## Crystals of space group P3m1 that contain arsenic: calculated formation energy, density, volume per atom and density of states near the Fermi level

Calculated values only: formation energy, density, volume per atom and density of states near the Fermi level of 7 crystals of space group P3m1 that contain arsenic, obtained with VASP at the PBEsol level.

| crystal | formation energy (eV/atom) | density (g/cm³) | volume per atom (Å³) | DOS within 0.2 eV of the Fermi level (states/eV per atom) |
|---|---|---|---|---|
| SrZn2SbAs | -0.54 | 5.71 | 24.2 | 0.04 |
| Ni3Si5As | -0.37 | 5.28 | 13.7 | 0.24 |
| Cd2AsBr | -0.31 | 5.17 | 30.5 | 0.15 |
| Li2Ga2InAs | -0.25 | 4.97 | 19.1 | 0.26 |
| Al2InBAs4 | -0.05 | 4.56 | 21.8 | 0.04 |
| W4MoAs4C | 0.08 | 12.95 | 14.7 | 0.48 |
| InBAs2 | 0.28 | 5.65 | 20.2 | 0.18 |

The volume per atom ranges from 13.7 Å³ for Ni3Si5As to 30.5 Å³ for Cd2AsBr. In general, the density of states near the Fermi level falls as the volume per atom rises, with a few departures. Cd2AsBr and Al2InBAs4 go against this: Cd2AsBr has the larger volume per atom (30.5 Å³ against 21.8 Å³), yet its density of states near the Fermi level is higher, 0.15 states/eV per atom against 0.04 states/eV per atom.